Data set: elastic constant C33, volume per atom and shear modulus of crystals of two elements

We calculate the elastic constant C33, volume per atom and shear modulus of 18 crystals of two elements with PBEsol, running VASP, and collect the results in this table. Unlike the other columns, the mean atomic mass follows from the formula rather than from the calculations.

```
crystal            C33 (GPa)  volume per atom (Å³)  shear modulus (GPa)  mean atomic mass (u)
TaN (I4_1md)          707.19                10.656                  270                  97.5
TaN (WC type)         858.60                10.653                  256                  97.5
TaB2 (P6_3/mmc)       666.04                 9.648                  243                  67.5
CO2 (P4_12_12)        215.37                 7.569                  138                  14.7
TaW7 (P-4m2)          592.64                16.180                  132                 183.5
NbRe2 (CdI2 type)     473.35                15.427                  131                 155.1
VAs (NiAs type)       304.56                14.651                   90                  62.9
Ni2Pd (P-3m1)         368.00                11.995                   88                  74.6
Nb3W5 (R32)           327.48                16.596                   78                 149.7
Pd5Mo (P-62m)         398.26                14.521                   65                 104.7
Nb2Mo (P-3m1)         234.69                16.621                   57                  93.9
NbAu3 (P4/mmm)        233.85                16.954                   49                 171.0
RhBi (NiAs type)      222.72                20.640                   48                 155.9
SrGe2 (CdI2 type)      68.22                24.722                   30                  77.6
MnCd2 (P4/mmm)        115.96                21.098                   29                  93.3
Au8Pt (I4/mmm)        208.89                16.743                   29                 196.8
BiAs (R3m)             56.99                27.231                   27                 142.0
Bi4S3 (R-3m)           43.00                27.359                   18                 133.2
```

Bi4S3 shows the lowest elastic constant C33 (43.00 GPa), while TaN (WC type) shows the highest (858.60 GPa). A higher elastic constant C33 generally goes with a higher shear modulus in this table. Compare Pd5Mo with CO2: Pd5Mo has a higher elastic constant C33 (398.26 GPa against 215.37 GPa), and still its shear modulus is lower (65 GPa against 138 GPa). The 4 crystals that contain tantalum have a mean elastic constant C33 of 706.12 GPa. The others average 233.67 GPa.